The table below lists the formation energy, lattice parameter b and lattice parameter a of 8 crystals of space group Cmmm that contain fluorine, all calculated with r2SCAN in the unnamed code.

```
crystal  formation energy (eV/atom)  b (Å)  a (Å)
MgFeF4                       -3.084  6.636  6.581
FeNiF4                       -2.303  6.638  6.590
CuBiF4                       -1.939  7.150  6.582
AgBiF4                       -2.002  7.724  7.475
KBiF4                        -2.658  8.129  7.953
AuBiF4                       -1.668  8.306  7.370
InBiF4                       -2.174  8.338  8.235
Mo2P3F3                      -0.933  9.359  8.615
```

If we order the crystals by lattice parameter a, the lattice parameter b mostly increases along the list as well. Check FeNiF4 and CuBiF4 for yourself. FeNiF4 has the larger lattice parameter a (6.590 Å, against 6.582 Å for CuBiF4), yet its lattice parameter b (6.638 Å) is smaller than that of CuBiF4 (7.150 Å). Of the crystals in the table, Mo2P3F3 has the largest lattice parameter b, 9.359 Å, and MgFeF4 the smallest, 6.636 Å.